**Computed Poisson's ratio and density in a set of crystals that contain selenium**

For 11 crystals that contain selenium, the Poisson's ratio and density were calculated with r2SCAN, using VASP 6.6.1. The results are given in the following table.

```
crystal   structure  Poisson's ratio  density (g/cm³)
Pb4SeS3        Pmmm             0.26            7.616
InCuSeS        Pmm2             0.34            5.261
Cd4TeSe3       Pmm2             0.36            5.559
Ga2SiSe       I-42d             0.25            4.419
Hg4TeSe3       Pmm2             0.37            7.793
ZrSeO        P4/nmm             0.27            6.862
HgCdSe2       P-4m2             0.37            6.674
Cd2HgSe3       P3m1             0.37            6.277
NbSe      NiAs type             0.28            8.013
LuTlSe2        R-3m             0.25            7.942
CdHg4Se5       Imm2             0.37            7.362
```

Within this set, the density gives no clear indication of the Poisson's ratio. Averaged over the 4 crystals that contain mercury, the Poisson's ratio is 0.37, against 0.29 for the remaining crystals.